Values of gap between filled and empty levels, distance to the site's neighbours and change in volume per atom for zirconium-doped crystals

Listed here are 10 zirconium-doped crystals together with their gap between filled and empty levels, distance to the site's neighbours and change in volume per atom. All values were obtained from PBEsol calculations carried out in VASP.

```json
[
  {"crystal": "ScAl3O6", "crystal structure": "R3", "defect": "Zr-doped, cell of 40 atoms", "gap between filled and empty levels (eV)": 0.00, "mean distance to neighbours (Å)": 2.15, "change in volume (%)": 0.862},
  {"crystal": "LiPb2BiO6", "crystal structure": "R3", "defect": "Zr-doped, cell of 30 atoms", "gap between filled and empty levels (eV)": 1.01, "mean distance to neighbours (Å)": 2.11, "change in volume (%)": -1.170},
  {"crystal": "La2AlGaO6", "crystal structure": "I4/m", "defect": "Zr-doped, cell of 40 atoms", "gap between filled and empty levels (eV)": 0.00, "mean distance to neighbours (Å)": 2.64, "change in volume (%)": -1.261},
  {"crystal": "TaNbO5", "crystal structure": "P2/m", "defect": "Zr-doped, cell of 28 atoms", "gap between filled and empty levels (eV)": 0.00, "mean distance to neighbours (Å)": 2.08, "change in volume (%)": 1.459},
  {"crystal": "Li2NbBiO6", "crystal structure": "R-3", "defect": "Zr-doped, cell of 40 atoms", "gap between filled and empty levels (eV)": 0.00, "mean distance to neighbours (Å)": 2.07, "change in volume (%)": 1.418},
  {"crystal": "BaTiO3", "crystal structure": "cubic perovskite", "defect": "Zr-doped, cell of 40 atoms", "gap between filled and empty levels (eV)": 1.79, "mean distance to neighbours (Å)": 2.08, "change in volume (%)": 2.033},
  {"crystal": "Cu2ZnSnS4", "crystal structure": "I-42m", "defect": "Zr-doped, cell of 32 atoms", "gap between filled and empty levels (eV)": 0.00, "mean distance to neighbours (Å)": 2.42, "change in volume (%)": 2.908},
  {"crystal": "LaAlO3", "crystal structure": "Imma", "defect": "Zr-doped, cell of 40 atoms", "gap between filled and empty levels (eV)": 0.21, "mean distance to neighbours (Å)": 2.61, "change in volume (%)": -0.361},
  {"crystal": "Ba2TiSnO6", "crystal structure": "Amm2", "defect": "Zr-doped, cell of 40 atoms", "gap between filled and empty levels (eV)": 2.15, "mean distance to neighbours (Å)": 2.08, "change in volume (%)": 1.260},
  {"crystal": "TiNiSn", "crystal structure": "half-Heusler", "defect": "Zr-doped, cell of 24 atoms", "gap between filled and empty levels (eV)": 0.45, "mean distance to neighbours (Å)": 2.59, "change in volume (%)": 1.439}
]
```

Knowing the distance to the site's neighbours of a crystal in this table gives little indication of its gap between filled and empty levels.